The following table lists 9 crystals of space group P31m together with their density, formation energy and volume per atom, values that were obtained from PBEsol calculations carried out in Quantum ESPRESSO.

```
crystal      density (g/cm³)  formation energy (eV/atom)  volume per atom (Å³)
TaNbN                   12.1                     -1.0954                  13.1
AlGa5Sb6                 5.4                     -0.1119                  28.5
Zn2CdO3                  6.1                     -1.2908                  13.1
Mg3Zn2CdTe6              4.7                     -0.5884                  31.6
Cu6I3BrF2                5.8                     -0.3588                  20.9
Na2Cu3AgCl6              3.5                     -0.8295                  22.2
Al2GaIn9N12              6.4                     -0.2599                  14.2
Ta2NbV3N6                8.3                     -0.9626                  11.6
ScAl2Ga3N6               4.7                     -1.0773                  11.5
```

The highest formation energy in the table is found for AlGa5Sb6, namely -0.1119 eV/atom, and the lowest for Zn2CdO3, namely -1.2908 eV/atom. On the whole, crystals with a higher formation energy also tend to have a larger volume per atom, although the tendency is not without exceptions.

Al2GaIn9N12 runs against this tendency: its formation energy of -0.2599 eV/atom is higher than that of Mg3Zn2CdTe6 (-0.5884 eV/atom), yet its volume per atom, 14.2 Å³, is smaller than the 31.6 Å³ found for Mg3Zn2CdTe6. For the 3 crystals that contain gallium, the formation energy averages -0.4830 eV/atom, whereas for the remaining crystals it averages -0.8542 eV/atom.